# Crystals of three elements: band gap and effective electron mass

Listed here are 8 crystals of three elements with their band gap and effective electron mass, as calculated with PBEsol+D3(BJ) in SIESTA. Before these calculations I relaxed the crystal structures with a different method, PBE+D3(BJ). Of the quantities listed, only the mean atomic mass is not a calculated value, because it is given by the formula. PBEsol+D3(BJ) usually gives band gaps below the measured ones.

```
crystal,structure,band gap (eV),electron mass (mₑ),mean atomic mass (u)
GaInSe2,P-3m1,0.37,0.07,85.6
Ga4TeSe3,P3m1,0.40,0.08,80.4
Ga4Se3S,P3m1,0.85,0.12,68.5
Sn3SeS5,R3,0.93,0.34,66.2
SbSeI,Pnma,1.26,0.24,109.2
AlB3N4,Imm2,2.27,0.62,14.4
AlB2N3,P6_3/mmc,2.34,0.69,15.1
MgCdCl4,C2/m,3.93,0.43,46.4
```

Where one crystal has a larger band gap than another, its effective electron mass is usually larger too. The effective electron mass of SbSeI is smaller than that of Sn3SeS5 (0.24 mₑ against 0.34 mₑ), even though SbSeI has the larger band gap (1.26 eV against 0.93 eV). Of the crystals listed, AlB2N3 has the largest effective electron mass, 0.69 mₑ, and GaInSe2 the smallest, 0.07 mₑ. The 5 crystals that contain selenium have a mean effective electron mass of 0.17 mₑ. The others average 0.58 mₑ.